### Crystals of space group Cm that contain sulfur compared by formation energy, mean nearest-neighbour distance and density

Here we compare 16 crystals of space group Cm that contain sulfur by their formation energy, mean nearest-neighbour distance and density. The values are not measured but calculated, with PBE+D3(BJ) in GPAW. Note the difference in kind: the mean atomic mass comes from the formula, not from the calculations.

| crystal | formation energy (eV/atom) | mean atomic mass (u) | mean nearest-neighbour distance (Å) | density (g/cm³) |
|---|---|---|---|---|
| Hf4Se3S5 | -1.5626 | 93 | 2.57 | 6.8 |
| Ti2SeS3 | -1.2135 | 45 | 2.43 | 4.0 |
| VWS4 | -0.9715 | 61 | 2.36 | 6.0 |
| W2MoSeS5 | -0.9213 | 78 | 2.42 | 7.3 |
| AlInS3 | -0.8687 | 48 | 2.40 | 3.8 |
| Ta2PdSe3S3 | -0.8221 | 89 | 2.45 | 7.4 |
| Mo4Se5S3 | -0.8079 | 73 | 2.45 | 6.4 |
| Al2SeS | -0.7838 | 41 | 2.36 | 3.0 |
| TiSnSe3S | -0.7375 | 73 | 2.55 | 5.3 |
| ReMo3Te3S5 | -0.5831 | 85 | 2.47 | 7.2 |
| GaInSeS | -0.5821 | 74 | 2.46 | 4.8 |
| Sn4Se3S5 | -0.4773 | 73 | 2.62 | 5.1 |
| Sn2TeSeS2 | -0.3702 | 85 | 2.66 | 5.5 |
| MoSnSe3S | -0.3164 | 81 | 2.53 | 6.1 |
| Ge2Se3S | -0.2378 | 69 | 2.33 | 4.2 |
| P4Se3S3 | -0.0673 | 46 | 2.31 | 3.8 |

Crystals with a higher mean atomic mass mostly have a larger mean nearest-neighbour distance as well. Compare Ta2PdSe3S3 with Sn4Se3S5. The mean atomic mass of Ta2PdSe3S3 is 89 u, that of Sn4Se3S5 73 u, and yet the mean nearest-neighbour distance of Ta2PdSe3S3 (2.45 Å) is smaller than that of Sn4Se3S5 (2.62 Å). Likewise, Ge2Se3S and Ti2SeS3 do not follow the pattern. The mean atomic mass of Ge2Se3S is higher than that of Ti2SeS3 (69 u and 45 u respectively), whereas its mean nearest-neighbour distance is smaller (2.33 Å against 2.43 Å). Looking down the column for mean nearest-neighbour distance, we find the largest value for Sn2TeSeS2 (2.66 Å) and the smallest for P4Se3S3 (2.31 Å).